The table lists density of states near the Fermi level and maximum atomic spin moment for 11 films that contain rhodium. All values were calculated with r2SCAN in VASP 6.6.1. The crystal structures used here were relaxed beforehand with PBEsol.

| crystal | crystal structure | film | DOS within 0.2 eV of the Fermi level (states/eV per atom) | max. spin moment of an atom (μB) |
|---|---|---|---|---|
| MnRh2Ge(110) | Heusler | 6.4 Å | 0.565 | 4.2 |
| Co4Rh(110) | I4/m | 7.9 Å | 0.839 | 2.2 |
| MnRh2Sn(110) | Heusler | 8.8 Å | 0.475 | 4.2 |
| TiFeRh2(110) | – | 8 Å, Ti at the surface | 0.818 | 3.3 |
| MgFeRh2(110) | – | 8 Å, Mg at the surface | 0.423 | 3.3 |
| FeRh(110) | CsCl type | 10.5 Å | 0.570 | 3.4 |
| VRh2Sn(100) | I4/mmm | 4.0 Å | 0.798 | 0.8 |
| EuRh2As2(100) | I4/mmm | 4.0 Å | 1.075 | 6.5 |
| CoRh(11-20) | R-3m | 6.5 Å | 0.812 | 2.2 |
| CoNi2Cu2Rh(100) | – | 12 Å, Rh at the surface | 0.830 | 1.9 |
| Nb3V2Rh5(101) | – | 11 Å, V at the surface | 0.773 | 2.0 |

Sorting these crystals by density of states near the Fermi level gives no clear order in maximum atomic spin moment. The maximum atomic spin moment ranges from 0.8 μB for VRh2Sn(100) to 6.5 μB for EuRh2As2(100).